Crystals that contain aluminium compared by mean nearest-neighbour distance, density and formation energy

The rows hold 10 crystals that contain aluminium. Their mean nearest-neighbour distance, density and formation energy are calculated values, obtained with PBE in VASP 6.6.1. The mean atomic mass is not a calculated result. It follows from the formula.

| crystal | structure | mean nearest-neighbour distance (Å) | density (g/cm³) | mean atomic mass (u) | formation energy (eV/atom) |
|---|---|---|---|---|---|
| AlBN2 | P-6m2 | 1.67 | 2.673 | 16 | −0.45 |
| ScAlO3 | R32 | 1.97 | 3.852 | 24 | −3.20 |
| Y2Sc2AlN5 | I4mm | 2.16 | 4.840 | 36 | −1.53 |
| Al4CuPd | P4/mmm | 2.54 | 4.514 | 46 | −0.26 |
| AlInSe3 | C2/m | 2.57 | 5.000 | 76 | −0.60 |
| Al2InSb3 | Cm | 2.72 | 4.599 | 89 | −0.14 |
| AlAg | Cmmm | 2.75 | 6.477 | 67 | 0.00 |
| VAlBi | P3_112 | 2.82 | 8.441 | 96 | 0.22 |
| Ta3NbAl4 | I4/mmm | 2.83 | 9.181 | 93 | −0.24 |
| MgAl | Fd-3m | 3.02 | 2.187 | 26 | 0.03 |

- Sort the rows by mean nearest-neighbour distance, and the formation energy mostly rises along with it.
- Compare Y2Sc2AlN5 with AlBN2. The mean nearest-neighbour distance is 2.16 Å for Y2Sc2AlN5 and 1.67 Å for AlBN2. The formation energy is −1.53 eV/atom and −0.45 eV/atom. So Y2Sc2AlN5 has the larger mean nearest-neighbour distance and yet the lower formation energy.
- MgAl has the largest mean nearest-neighbour distance in the table, 3.02 Å. AlBN2 has the smallest mean nearest-neighbour distance, 1.67 Å.

Slightly large volumes and slightly low densities are usual for PBE.